**Table of density, mean nearest-neighbour distance and shear modulus for crystals that contain iron**

This table collects calculated density, mean nearest-neighbour distance and shear modulus for 12 crystals that contain iron, obtained with PET-OMat-S in UPET.

\begin{tabular}{lrrr}
\hline
crystal & density (g/cm³) & mean nearest-neighbour distance (Å) & shear modulus (GPa) \\
\hline
FeCuPt2F12 (P-1) & 5.7 & 1.97 & 18.82 \\
TaFeO4 (I-4m2) & 6.5 & 2.00 & 48.92 \\
FeCo2Pd (Pmmm) & 9.4 & 2.49 & 51.78 \\
Fe2Co3Au3 (Pmmm) & 13.2 & 2.62 & 61.43 \\
FeCo2Ni (P3m1) & 8.8 & 2.47 & 70.12 \\
FeCoPd2 (Pmmm) & 10.0 & 2.67 & 74.65 \\
Al2FeNi5 (I4/mmm) & 7.3 & 2.51 & 75.05 \\
MnFe2 (P-3m1) & 8.3 & 2.44 & 75.50 \\
MnFeCo2Ni4 (P-4m2) & 8.7 & 2.48 & 85.69 \\
Fe2Co2Ni7Pt (Pmm2) & 10.2 & 2.48 & 91.18 \\
FeNi7 (Cmmm) & 8.9 & 2.48 & 96.11 \\
Al3FeCo4 (Im-3m) & 6.7 & 2.47 & 100.48 \\
\hline
\end{tabular}

The highest shear modulus in the table belongs to Al3FeCo4 (100.48 GPa), the lowest to FeCuPt2F12 (18.82 GPa). The data give no sign of a clear connection between density and shear modulus. The 5 crystals that contain nickel have a mean shear modulus of 83.63 GPa, the others a mean of 61.65 GPa.